**Distance to the site's neighbours and change in volume per atom of point defects in crystals that contain selenium**

Below are calculated values of the distance to the site's neighbours and change in volume per atom for 11 point defects in crystals that contain selenium, obtained with PBEsol in GPAW.

```
crystal       crystal structure                                           defect  mean distance to neighbours (Å)  change in volume (%)
Zn2SeS                    I-42m                                            25% P                            2.312                 0.086
InCuSe2                   I-42d                                           25% Ti                            2.469                −2.083
Cd5Se2S3                    R3m                        P-doped, cell of 30 atoms                            2.478                −0.887
ZrSnSe2S2                    Cc                       Al-doped, cell of 24 atoms                            2.523                −2.627
InAgSe2                   I-42d                                           25% Ge                            2.538                −0.993
ZrSe2                    Pca2_1                       Hf-doped, cell of 24 atoms                            2.717                −0.115
LiYSe2                     R-3m                                           25% Zr                            2.731                −3.550
Zn2CdSe3                   P3m1                       Sb-doped, cell of 24 atoms                            2.789                 1.698
Cd3Hg2Te3Se2                R3m                       Bi-doped, cell of 30 atoms                            2.804                 0.263
Pb2SeS                     R-3m  25% P, +1.5% biaxial strain in the (0001) plane                            2.919                −1.278
Sn3TeSe2                  P-3m1                       Cl-doped, cell of 24 atoms                            3.105                 0.016
```

The largest distance to the site's neighbours in the table belongs to Cl-doped Sn3TeSe2, at 3.105 Å, while Zn2SeS with 25% P has the smallest, at 2.312 Å. We see no clear connection between the distance to the site's neighbours and the change in volume per atom among these crystals. Hf-doped ZrSe2 and LiYSe2 with 25% Zr differ little in distance to the site's neighbours, at 2.717 Å and 2.731 Å, but clearly in change in volume per atom, at −0.115 % and −3.550 %.